The table lists the ionisation energy and electron affinity of 9 sheets that contain selenium, calculated with optB88-vdW in SIESTA 5.4.2. Before these calculations, PBE+D3(BJ) relaxes the crystal structures.

```
crystal	form	ionisation energy (eV)	electron affinity (eV)
HfSn3Se8	2 layers	6.2	5.93
BiSbTeSe2	single layer	5.8	4.81
Sc2Te2Se	2 layers	5.2	5.17
WSeS	2 layers	5.7	4.35
WMoSe4	4 layers	5.1	4.20
W2SeS3	2 layers	5.7	4.35
MoSeS	single layer	5.8	4.19
BiSb3Te4Se2	2 layers	4.9	4.41
Pt2Se3S	single layer	5.0	4.72
```

Across these crystals, the electron affinity does not follow the ionisation energy in any clear way. Of all entries, HfSn3Se8 reaches the highest ionisation energy (6.2 eV), while BiSb3Te4Se2 stays at the lowest (4.9 eV).